## Results for films with (100) faces that contain oxygen: mean nearest-neighbour distance and band gap

The following table presents the mean nearest-neighbour distance and band gap of 9 films with (100) faces that contain oxygen, as calculated with PBEsol using VASP.

| crystal | crystal structure | film | mean nearest-neighbour distance (Å) | band gap (eV) |
|---|---|---|---|---|
| IrO2(100) | – | 11 Å, O at the surface | 1.9554 | 0.0 |
| RuWO4(100) | – | 10 Å, O at the surface | 1.9208 | 0.0 |
| Ba2CuO3(100) | Immm | 7.6 Å | 2.1208 | 0.0 |
| NaNiO2(100) | C2/m | 7.5 Å | 1.9432 | 0.0 |
| SnO2(100) | rutile | 7.1 Å | 2.0307 | 1.6 |
| HfGeO4(100) | I-4m2 | 7.7 Å | 1.8660 | 2.8 |
| TiO2(100) | C2/m | 11.7 Å | 1.8401 | 2.8 |
| SrZrO3(100) | Pnma | 8.7 Å | 2.1123 | 3.6 |
| HfO2(100) | – | 12 Å, O at the surface | 2.0155 | 4.0 |

Within this table, the band gap and the mean nearest-neighbour distance show no clear relation to each other. The values of the mean nearest-neighbour distance span the interval between 1.8401 Å, found for TiO2(100), and 2.1208 Å, found for Ba2CuO3(100).